Density of states near the Fermi level and change in volume per atom of point defects in crystals that contain silicon

What the table holds is the density of states near the Fermi level and change in volume per atom of 9 point defects in crystals that contain silicon, and every value comes from a PBE calculation run in VASP 6.6.1.

| crystal | crystal structure | defect | DOS within 0.4 eV of the Fermi level (states/eV per atom) | change in volume (%) |
|---|---|---|---|---|
| Ti3NiSi4 | Pm | 25% As | 0.61 | 2.21 |
| Ti3SiB2 | P6_3/mmc | 8.33% N | 0.54 | -1.16 |
| Fe2SiO4 | spinel | Ge-doped, cell of 28 atoms | 0.44 | 1.76 |
| TaSiC2 | P3m1 | 25% N, +4.5% biaxial strain in the (0001) plane | 0.44 | -1.83 |
| CoNi3Si8 | Pmmm | Cu-doped, cell of 24 atoms | 0.26 | 1.73 |
| MoSi2 | I4/mmm | 20% Ta | 0.23 | 1.75 |
| Si3C | P-4m2 | 4.17% Al | 0.21 | -0.27 |
| Si3Sn | Cm | 16.7% Al | 0.13 | -1.91 |
| Si4GeC3 | P-43m | Sb-doped, cell of 32 atoms | 0.07 | 5.85 |

Here the density of states near the Fermi level doesn't say much about the change in volume per atom, and the two don't line up in any clear way. If we look down the change in volume per atom column, Sb-doped Si4GeC3 has the largest change in volume per atom, 5.85 %, while Si3Sn with 16.7% Al has the smallest change in volume per atom, -1.91 %.